# Computed density of states near the Fermi level and defect formation energy in a set of carbon interstitials in crystals that contain molybdenum

The following values of density of states near the Fermi level and defect formation energy were obtained by calculation for 11 carbon interstitials in crystals that contain molybdenum. All calculations used PBEsol as implemented in VASP 6.6.1.

```
crystal	crystal structure	defect	DOS within 0.4 eV of the Fermi level (states/eV per atom)	defect formation energy (eV)
Ba3Mo2O7	I4/mmm	C interstitial, cell of 25 atoms	0.5	7.54
WMoN2	P3m1	C interstitial, cell of 33 atoms	0.4	7.50
TaMoN2	P-3m1	C interstitial, cell of 37 atoms	0.4	6.17
NbMo2CN2	P-6m2	C interstitial, cell of 25 atoms	0.3	5.71
TaWMo2N4	P3m1	C interstitial, cell of 33 atoms	0.3	4.38
TaNbMoP3	P3m1	C interstitial, +1% biaxial strain in the (0001) plane, cell of 25 atoms	0.4	3.37
AlMo3	Pm-3n	C interstitial, cell of 33 atoms	0.5	2.64
AlPtMo6	Pm-3	C interstitial, cell of 33 atoms	0.6	2.27
WMo5	P4/mmm	C interstitial, cell of 25 atoms	0.6	1.80
WMoSiC	P3m1	C interstitial, cell of 37 atoms	0.4	1.54
Al7Mo	Pm-3	C interstitial, cell of 33 atoms	0.3	1.28
```

The defect formation energy ranges from 1.28 eV for the C interstitial in Al7Mo to 7.54 eV for the C interstitial in Ba3Mo2O7. No clear connection between the defect formation energy and the density of states near the Fermi level is apparent in these data. A mean defect formation energy of 5.94 eV is found for the 4 crystals that contain nitrogen, and one of 2.92 eV for the others.